### Mean nearest-neighbour distance and surface energy across films that contain arsenic

I ran PET-OMat-S calculations in UPET for 11 films that contain arsenic, and the table collects their mean nearest-neighbour distance and surface energy.

```
crystal            crystal structure    film  mean nearest-neighbour distance (Å)  surface energy (J/m²)
CaAl2InAs(11-20)                P3m1   8.8 Å                                2.724                   0.39
LiMgAs(110)             half-Heusler   8.8 Å                                2.626                   0.63
GaIn2As3(010)                   Imm2  12.6 Å                                2.564                   0.47
Ga3In2As5(100)                    C2  13.9 Å                                2.548                   0.69
AlInAs2(100)                  Pmn2_1   4.2 Å                                2.483                   0.46
GaIn3As2P2(010)                   Cm   4.2 Å                                2.465                   0.42
AlInAsP(11-20)                   R3m   6.2 Å                                2.449                   0.58
AlAs(11-20)                 wurtzite   8.0 Å                                2.445                   0.63
AlGa3As2P2(11-20)                R3m   9.8 Å                                2.402                   0.67
Cu2As(100)                    P4/nmm   5.6 Å                                2.393                   0.84
B3Sb2As(100)                    Imm2   5.4 Å                                2.116                   1.24
```

- On the whole, mean nearest-neighbour distance falls as surface energy rises in this table, with some exceptions.
- One case against the trend: for LiMgAs(110) the surface energy is 0.63 J/m² and the mean nearest-neighbour distance is 2.626 Å, for GaIn3As2P2(010) the surface energy is 0.42 J/m² and the mean nearest-neighbour distance is 2.465 Å. The higher surface energy here comes with the larger mean nearest-neighbour distance.
- Ga3In2As5(100) and AlInAsP(11-20) likewise do not fit. Of the two, Ga3In2As5(100) has the higher surface energy, 0.69 J/m² as opposed to 0.58 J/m², yet I get a mean nearest-neighbour distance of 2.548 Å for Ga3In2As5(100), which is larger than the 2.449 Å of AlInAsP(11-20).
- The largest mean nearest-neighbour distance in the table belongs to CaAl2InAs(11-20) (2.724 Å), the smallest to B3Sb2As(100) (2.116 Å).